### Computed mean nearest-neighbour distance and surface energy for a set of films that contain silicon

Calculated values (SevenNet-0, SevenNet) of the mean nearest-neighbour distance and surface energy are tabulated for 21 films that contain silicon.

| crystal | crystal structure | film | mean nearest-neighbour distance (Å) | surface energy (J/m²) |
|---|---|---|---|---|
| K2SiF6(110) | Fm-3m | 5.8 Å | 1.936 | 0.175 |
| BaSi2(11-20) | P6/mmm | 8.2 Å | 2.729 | 0.300 |
| SrSi2(110) | I4_1/amd | 6.3 Å | 2.603 | 0.485 |
| SiSnC(11-20) | P3m1 | 5.5 Å | 1.994 | 0.806 |
| PdPtSiGe(010) | P2_1/m | 5.4 Å | 2.407 | 0.863 |
| Si2GeC(100) | Pmn2_1 | 12.4 Å | 2.032 | 0.908 |
| FeSiGe(010) | Ima2 | 11.4 Å | 2.354 | 0.926 |
| MgSiO3(0001) | R-3 | 9.1 Å | 1.823 | 0.981 |
| CoSi2(110) | fluorite | 7.5 Å | 2.282 | 1.013 |
| Y2Al2SiGe(010) | Amm2 | 4.0 Å | 2.679 | 1.064 |
| WSi2(0001) | P6_422 | 8.9 Å | 2.521 | 1.077 |
| NiPdSi2(010) | Pmn2_1 | 5.4 Å | 2.388 | 1.093 |
| Pd2Si(10-10) | P-62m | 5.6 Å | 2.413 | 1.181 |
| CoNiSi4(001) | C2/m | 19.2 Å | 2.296 | 1.200 |
| Sc2Pt3Si2(010) | Pbam | 13.0 Å | 2.548 | 1.256 |
| TiSi2(001) | Cmcm | 8.9 Å | 2.473 | 1.348 |
| TaSi2(0001) | P6_222 | 8.8 Å | 2.552 | 1.541 |
| HfNi2Si2(100) | I4/mmm | 3.8 Å | 2.375 | 1.866 |
| ZrHfSi2(010) | P2_1/m | 7.6 Å | 2.571 | 1.958 |
| ZrCo2Si2(100) | I4/mmm | 7.4 Å | 2.374 | 2.051 |
| SiO2(0001) | P3_221 | 11.0 Å | 1.603 | 2.205 |

Surface energy: maximum for SiO2(0001) (2.205 J/m²), minimum for K2SiF6(110) (0.175 J/m²). The surface energy is of no clear help in judging the mean nearest-neighbour distance for these crystals.